Listed below are 6 crystals of four elements with their phonon-limited resistivity at 300 K, electron mean free path at 300 K, Drude plasma energy and density, all calculated with PBEsol in the unnamed code.

| crystal | resistivity from phonons at 300 K (μΩ cm) | electron mean free path at 300 K (nm) | Drude plasma energy (eV) | density (g/cm³) |
|---|---|---|---|---|
| Al3CoNiRu (P4mm) | 10.01 | 21.21 | 4.06 | 6.843 |
| ZrHf2C2N (P-3m1) | 10.52 | 15.54 | 5.28 | 11.068 |
| Al3NiRhIr (P4mm) | 11.75 | 21.66 | 4.80 | 9.426 |
| TaWMoP3 (R3) | 14.70 | 7.66 | 4.96 | 10.495 |
| TiWSi2Ge2 (F222) | 37.64 | 5.47 | 3.62 | 8.367 |
| TiNbAlW (P4mm) | 41.72 | 6.12 | 2.89 | 9.047 |

Values of density range from 6.843 g/cm³ for Al3CoNiRu up to 11.068 g/cm³ for ZrHf2C2N. As a rule, though not always, the entries with a higher Drude plasma energy also show a higher density. Al3CoNiRu and TiNbAlW run against this tendency: Al3CoNiRu has the higher Drude plasma energy of the two (4.06 eV against 2.89 eV), yet its density is lower (6.843 g/cm³ against 9.047 g/cm³). Of the entries, 3 contain aluminium. Their mean density is 8.439 g/cm³, against 9.977 g/cm³ for the remainder. Whether every one of these crystals can be made is not shown by calculations like these, and some exist only on paper.